Below we give the defect formation energy and maximum shift of a host atom for 15 point defects in crystals that contain gallium, as calculated with LDA in GPAW 26.7.0.

```
crystal    crystal structure                                                                        defect  defect formation energy (eV)  max. shift of a host atom (Å)
Al2GaN3                P-3m1                                              N interstitial, cell of 25 atoms                           4.8                           0.58
Al2GaP3                 P3m1                                    P vacancy (next to 4 Al), cell of 23 atoms                           4.0                           0.38
GaAlAs2                   Cm                                    As vacancy (site 1 of 4), cell of 35 atoms                           3.5                           0.47
Ga5As4P                  R3m                                    Ga vacancy (site 4 of 5), cell of 29 atoms                           3.2                           0.31
Hf3Ti2Ga3           P6_3/mcm                                                  Ti vacancy, cell of 31 atoms                           3.0                           0.13
Al4GaAsP4                 Cm                                             Ga interstitial, cell of 31 atoms                           3.0                           0.24
GaBAsP                   R3m  B-on-As antisite, −1.2% biaxial strain in the (0001) plane, cell of 28 atoms                           2.5                           0.41
AlGa2InS6                 R3                                     S vacancy (site 2 of 2), cell of 29 atoms                           2.5                           1.02
Ga3Ru               P4_2/mnm                                    Ga vacancy (2-fold site), cell of 31 atoms                           2.3                           0.12
Al2GaAs3                P3m1                             As-on-Al antisite (site 2 of 2), cell of 24 atoms                           2.3                           0.12
GaB5As6                 Pmm2                                     B vacancy (site 3 of 3), cell of 23 atoms                           2.0                           0.07
AlGa3Sb4                 R3m                                    Ga vacancy (site 1 of 3), cell of 31 atoms                           2.0                           0.39
GaIn3As4               P-43m                                           Ga-on-As antisite, cell of 32 atoms                           1.8                           0.06
GaAs             zinc blende                                           As-on-Ga antisite, cell of 32 atoms                           1.5                           0.12
YTi2Ga4               I4/mmm                                              H interstitial, cell of 29 atoms                          −0.6                           0.11
```

Of all entries, the N interstitial in Al2GaN3 shows the highest defect formation energy, at 4.8 eV, while the H interstitial in YTi2Ga4 shows the lowest defect formation energy, at −0.6 eV. A larger maximum shift of a host atom mostly goes with a higher defect formation energy in this set. One exception is the S vacancy in AlGa2InS6: its maximum shift of a host atom is larger than that of the P vacancy in Al2GaP3 (1.02 Å against 0.38 Å), yet its defect formation energy is lower (2.5 eV against 4.0 eV).